Using GPAW with LDA, the densities of states near the Fermi level were calculated for 13 crystals that contain tellurium. The table below shows what came out. The atomic positions and cell shapes come from an earlier relaxation with PBE+D3(BJ). The mean atomic mass in the table comes from the formula of each crystal, not from the calculations.

| crystal | structure | DOS within 0.2 eV of the Fermi level (states/eV per atom) | mean atomic mass (u) |
|---|---|---|---|
| HfTe2 | CdI2 type | 0.31 | 144.56 |
| Pt2Te2SeS | P3m1 | 0.34 | 126.07 |
| HfVTe4 | P2/m | 0.58 | 123.31 |
| GaTlTeSe | P-3m1 | 0.15 | 120.17 |
| ReTeS | P6_3mc | 0.77 | 115.29 |
| CuSbTe2 | Pmn2_1 | 0.55 | 110.13 |
| In2Te2S | R3m | 0.33 | 103.38 |
| TiPd2Te4Se2 | P3m1 | 0.53 | 103.23 |
| Sn3TeSe5 | P3m1 | 0.21 | 97.62 |
| GaSbTeSe2 | Pm | 0.32 | 95.41 |
| GeSnTeSe3 | P3m1 | 0.38 | 92.64 |
| Mn4Te3Se | P4mm | 0.76 | 85.19 |
| Zr2TeSe2S | P3m1 | 0.43 | 83.34 |

The crystal with the highest density of states near the Fermi level is ReTeS (0.77 states/eV per atom), and the one with the lowest density of states near the Fermi level is GaTlTeSe (0.15 states/eV per atom). If we compare the density of states near the Fermi level with the mean atomic mass, no clear pattern appears. Knowing one of them here does not tell us much about the other. ReTeS and Mn4Te3Se have nearly the same density of states near the Fermi level, 0.77 states/eV per atom and 0.76 states/eV per atom, but their mean atomic mass differs clearly: 115.29 u against 85.19 u.